Here are 17 films with (110) faces that contain oxygen together with their ionisation energy, electron affinity and band gap. These values are calculated, not measured: the method is LDA, and the program is Quantum ESPRESSO.

```
crystal,crystal structure,film,ionisation energy (eV),electron affinity (eV),band gap (eV)
CdO(110),–,"14 Å, Cd at the surface",6.04,5.8,0.25
Cu3AgO2(110),Cmce,8.7 Å,5.81,5.5,0.26
MgCd3O4(110),–,"14 Å, Mg at the surface",5.43,5.1,0.36
Mg3Cd2O5(110),–,"8 Å, Cd at the surface",5.66,4.8,0.89
CsKO(110),half-Heusler,9.3 Å,2.52,1.4,1.14
MgZnO2(110),P4/mmm,12.6 Å,4.77,3.3,1.45
TiO2(110),P4_2/mnm,12.9 Å,7.70,5.6,2.06
Ta2O5(110),Cmmm,11.0 Å,6.82,4.4,2.40
In2Si2O7(110),C2/m,15.4 Å,7.60,5.1,2.50
MgV2O6(110),C2/m,6.4 Å,7.75,5.1,2.64
NbBO4(110),I4_1/amd,8.7 Å,8.17,5.4,2.77
HfO2(110),rutile,10.1 Å,7.24,4.4,2.80
MgO(110),–,"8 Å, Mg at the surface",5.76,2.9,2.86
Si4SO7(110),–,"12 Å, S at the surface",7.23,4.3,2.96
ZrSiO4(110),I4_1/amd,4.6 Å,8.06,4.1,3.94
HfSiO4(110),I4_1/amd,6.9 Å,8.14,3.8,4.30
SiO2(110),C222_1,4.3 Å,8.67,3.1,5.54
```

In most rows, the ionisation energy is higher when the band gap is larger. This is a tendency rather than a strict rule. Compare MgO(110) and TiO2(110). MgO(110) has the larger band gap, 2.86 eV against 2.06 eV. But its ionisation energy, 5.76 eV, is lower than the 7.70 eV of TiO2(110). If we sort by band gap, SiO2(110) comes out on top with 5.54 eV and CdO(110) ends up last with 0.25 eV.